Table entries give the density, minimum optical phonon frequency and transverse speed of sound for 9 crystals of space group C2. These values come from MACE-MPA-0+D3(BJ) calculations carried out in MACE.

```
crystal        density (g/cm³)  min. optical phonon at Γ (cm⁻¹)  transverse speed of sound (km/s)
Zr3Hf3Si2O16               7.2                             81.4                             2.303
SiSn2PbO8                  6.0                             52.3                             2.170
AlGaCu2Te2Se2              5.5                             49.4                             2.032
LaAlSi2O7                  4.3                             93.2                             4.057
AlGaP2Se8                  4.3                             31.9                             1.755
Al2Ag2SeS3                 4.3                             23.0                             1.799
Ge2CO6                     4.1                            118.6                             3.153
GeC3O8                     3.6                            114.2                             4.502
Na2Al2SeS3                 2.5                             81.4                             2.048
```

The minimum optical phonon frequency ranges from 23.0 cm⁻¹ for Al2Ag2SeS3 to 118.6 cm⁻¹ for Ge2CO6. The table shows a tendency for the transverse speed of sound to grow as the minimum optical phonon frequency grows. The tendency does not hold for AlGaP2Se8 and Al2Ag2SeS3. Of the two, AlGaP2Se8 has the higher minimum optical phonon frequency, at 31.9 cm⁻¹ compared with 23.0 cm⁻¹. Its transverse speed of sound, however, is lower: 1.755 km/s compared with 1.799 km/s. The mean minimum optical phonon frequency is 46.4 cm⁻¹ for the 4 crystals that contain selenium. It is 91.9 cm⁻¹ for all other crystals in the table.